**Computed minimum direct gaps in crystals that contain magnesium**

The minimum direct gaps shown below were computed for 11 crystals that contain magnesium using revPBE in Quantum ESPRESSO. The geometries were taken from an earlier relaxation with PBE. The mean atomic mass is not a result of the calculations but follows directly from the chemical formula.

```
crystal	structure	mean atomic mass (u)	minimum direct gap (eV)
Mg2Pb4SeS5	P3m1	93.06	1.74
Mg2Hg4SeS5	P3m1	90.85	0.18
Mg4Te3Se	P3m1	69.87	2.10
CsMgCl3	P6_3/mmc	52.71	5.38
MgZnW2O8	P2	48.78	3.20
MgCdSn2O6	R3	47.01	1.81
Mg2Zn4SeS5	P3m1	45.78	1.90
MgZnCdO3	Imm2	41.68	0.86
MgCr2O4	I4_1/amd	27.47	1.51
MgTi2O5	Cmcm	25.00	2.89
Li2MgSi2O6	R-3	17.30	3.90
```

In terms of minimum direct gap, the table spans from Mg2Hg4SeS5, at 0.18 eV, up to CsMgCl3, at 5.38 eV. For these crystals, the minimum direct gap and the mean atomic mass appear to vary independently of one another.